The following table reports calculated values of the work function and density of states near the Fermi level for 6 films that contain silver, obtained at the RPBE level in VASP 6.6.1. The crystal structures used here had previously been relaxed with PBEsol.

```
crystal	crystal structure	film	work function (eV)	DOS within 0.2 eV of the Fermi level (states/eV per atom)
AgPt3(111)	Cu3Au type	6.8 Å	5.2	1.1
AlCoAg(100)	I4mm	7.2 Å	3.9	1.0
Co2Cu2Ag(001)	C2/m	4.3 Å	4.0	0.9
SrZn2Ag(110)	P4/mmm	12.1 Å	2.8	0.5
LiGa4AgIr2(110)	–	8 Å, Ag at the surface	4.4	0.4
AlAg(10-10)	R-3m	6.7 Å	4.1	0.3
```

The work function spans the range from 2.8 eV for SrZn2Ag(110) to 5.2 eV for AgPt3(111). The work functions do not follow the densities of states near the Fermi level in any recognisable way across these crystals.